### Crystals that contain phosphorus and their calculated mean nearest-neighbour distance and density

I used VASP with PBEsol to calculate the mean nearest-neighbour distance and density of 14 crystals that contain phosphorus, and the table lists the results.

```
crystal             mean nearest-neighbour distance (Å)  density (g/cm³)
BaMgPCl (P4/nmm)                                 2.6587              3.5
CaAsP2 (C2/m)                                    2.4184              3.6
AlGaInBP4 (Cm)                                   2.1859              3.8
MoPN3 (Amm2)                                     1.7070              4.2
AlGaSbP (P3m1)                                   2.4390              4.3
GaInAsP (Ima2)                                   2.4436              5.0
Mg2Pb2As3P (R3m)                                 2.5977              5.3
BaInP (I4_1md)                                   2.8384              5.4
Cu2PF (R-3m)                                     2.3218              6.0
ZnPbPN (P3m1)                                    2.1654              7.0
Rb2Au6P2IBr (P3m1)                               2.5815              7.6
Ba2Pd4Sb2PN (P4mm)                               2.5242              7.6
InCo2P (P2_1)                                    2.2263              8.1
Ta2AsP (Imm2)                                    2.5365             11.9
```

Across this set, the mean nearest-neighbour distance gives no reliable indication of the density. The mean density is 4.4 g/cm³ for the 3 crystals that contain gallium and 6.4 g/cm³ for the others. Among these crystals, the density reaches its maximum of 11.9 g/cm³ for Ta2AsP and its minimum of 3.5 g/cm³ for BaMgPCl.